## Table of product of resistivity and mean free path, volume per atom and density, crystals of space group P4/mmm

This table covers 9 crystals of space group P4/mmm. The columns give product of resistivity and mean free path, volume per atom and density, calculated with PBEsol in Quantum ESPRESSO.

| crystal | resistivity × mean free path (×10⁻¹⁶ Ω m²) | volume per atom (Å³) | density (g/cm³) |
|---|---|---|---|
| NiRu | 4.344 | 11.9 | 11.138 |
| TiTa2Al | 8.311 | 16.6 | 10.901 |
| AuPd | 9.135 | 15.7 | 16.020 |
| TiTaC2 | 9.278 | 10.5 | 10.036 |
| HfTaC2 | 9.710 | 11.5 | 13.822 |
| ZrTaC2 | 9.808 | 11.7 | 10.492 |
| HfTiCN | 10.195 | 10.8 | 9.731 |
| CoRuSi2 | 11.900 | 11.4 | 7.872 |
| TiGa2Ag | 13.818 | 15.6 | 7.873 |

TiGa2Ag has the largest product of resistivity and mean free path in the table, 13.818 ×10⁻¹⁶ Ω m². The smallest product of resistivity and mean free path belongs to NiRu, with 4.344 ×10⁻¹⁶ Ω m². Crystals with a higher density mostly have a smaller product of resistivity and mean free path. AuPd and NiRu break the trend. The density is higher for AuPd (16.020 g/cm³) than for NiRu (11.138 g/cm³). The product of resistivity and mean free path is larger for AuPd (9.135 ×10⁻¹⁶ Ω m²) than for NiRu (4.344 ×10⁻¹⁶ Ω m²). A further exception follows. HfTaC2 has a higher density than TiTa2Al (13.822 g/cm³ against 10.901 g/cm³). Its product of resistivity and mean free path is larger (9.710 ×10⁻¹⁶ Ω m² against 8.311 ×10⁻¹⁶ Ω m²). Series with one element moving down a group: TiTaC2 9.278 ×10⁻¹⁶ Ω m², ZrTaC2 9.808 ×10⁻¹⁶ Ω m², HfTaC2 9.710 ×10⁻¹⁶ Ω m². The product of resistivity and mean free path does not change in one direction throughout.